For 19 point defects in crystals that contain gallium, the table gives the outward shift of the neighbours and maximum shift of a host atom, all calculated in UPET at the PET-OMat-S level.

| crystal | crystal structure | defect | mean outward shift of neighbours (Å) | max. shift of a host atom (Å) |
|---|---|---|---|---|
| GaAlP2 | P-4m2 | Al-on-Ga antisite, cell of 32 atoms | 0.0 | 0.01 |
| Ti4Al3Ga | Cmmm | Al vacancy (next to 2 Al, 2 Ga and 8 Ti), cell of 31 atoms | 0.0 | 0.02 |
| Ga2CdO4 | spinel | Cd vacancy, cell of 27 atoms | 0.1 | 0.07 |
| AlGaGeO5 | Pc | Ge-on-Ga antisite (6-fold site), cell of 32 atoms | −0.1 | 0.08 |
| Ga2CdS4 | I-4 | Ga vacancy (site 2 of 2), cell of 34 atoms | 0.0 | 0.10 |
| Y2Al2GaInN6 | P1 | In-on-Y antisite (site 1 of 2), cell of 36 atoms | −0.1 | 0.12 |
| Mg2GaIr4Sb | R-3m | Ir vacancy (14-fold site), cell of 31 atoms | 0.0 | 0.13 |
| Al6GaP7 | Cm | Al vacancy (site 5 of 6), cell of 41 atoms | −0.1 | 0.13 |
| Ga2In3As2P3 | R3m | Ga-on-In antisite (next to 3 As and 1 P), cell of 30 atoms | −0.1 | 0.15 |
| Al2GaIn2As5 | R3m | As-on-Al antisite (site 1 of 2), cell of 30 atoms | 0.1 | 0.16 |
| Y2AlGa2InN6 | P1 | N vacancy (site 4 of 6), cell of 35 atoms | −0.1 | 0.22 |
| GaSb | zinc blende | Ga vacancy, cell of 31 atoms | −0.3 | 0.31 |
| Ga2SeS | – | Se vacancy, sheet, cell of 35 atoms | −0.3 | 0.34 |
| AlGa3AsP3 | R3m | Ga vacancy, cell of 31 atoms | −0.2 | 0.38 |
| Al2GaBAs4 | Cm | Al vacancy (site 2 of 2), cell of 31 atoms | −0.2 | 0.42 |
| Ga4In2Sb5P | Pm | Ga vacancy (site 4 of 4), cell of 23 atoms | −0.2 | 0.55 |
| Al2GaB3N6 | P31m | B vacancy, cell of 35 atoms | 0.0 | 0.58 |
| Ga3Sb2As | P3m1 | Sb vacancy (site 1 of 2), cell of 23 atoms | −0.2 | 0.86 |
| GaGeTe | – | Ge vacancy, sheet, cell of 23 atoms | −0.5 | 1.33 |

The largest maximum shift of a host atom in the table belongs to the Ge vacancy in GaGeTe, at 1.33 Å, and the smallest maximum shift of a host atom belongs to the Al-on-Ga antisite in GaAlP2, at 0.01 Å. There is a general tendency here: the maximum shift of a host atom is mostly smaller where the outward shift of the neighbours is larger. Not every pair fits. The outward shift of the neighbours of the As-on-Al antisite in Al2GaIn2As5 is larger than that of the Ge-on-Ga antisite in AlGaGeO5 (0.1 Å against −0.1 Å), and still the maximum shift of a host atom of the As-on-Al antisite in Al2GaIn2As5 is larger (0.16 Å against 0.08 Å).